## Calculated Young's modulus and effective hole mass for crystals of space group P-43m

Here are 10 crystals of space group P-43m, each with its Young's modulus and effective hole mass as calculated by LDA. The calculations were run in SIESTA 5.4.2.

| crystal | Young's modulus (GPa) | hole mass (mₑ) |
|---|---|---|
| Li3TaS4 | 16 | 1.74 |
| Tl4SnS4 | 19 | 0.36 |
| Cu4BrCl3 | 28 | 0.74 |
| Cu4Br3Cl | 29 | 0.58 |
| Cu4ICl3 | 31 | 0.69 |
| TaAu3S4 | 48 | 0.50 |
| Zn3CdO4 | 82 | 0.28 |
| Si3As4 | 100 | 0.32 |
| Si5Sn3 | 109 | 0.17 |
| LiZnN | 208 | 0.43 |

The effective hole mass and the Young's modulus are broadly linked in an inverse way, in that crystals with a larger effective hole mass mostly show a lower Young's modulus. Compare Cu4ICl3 and Tl4SnS4: the effective hole mass is larger for Cu4ICl3 (0.69 mₑ, against 0.36 mₑ), while the Young's modulus is higher (31 GPa, against 19 GPa). The Young's modulus ranges from 16 GPa for Li3TaS4 up to 208 GPa for LiZnN.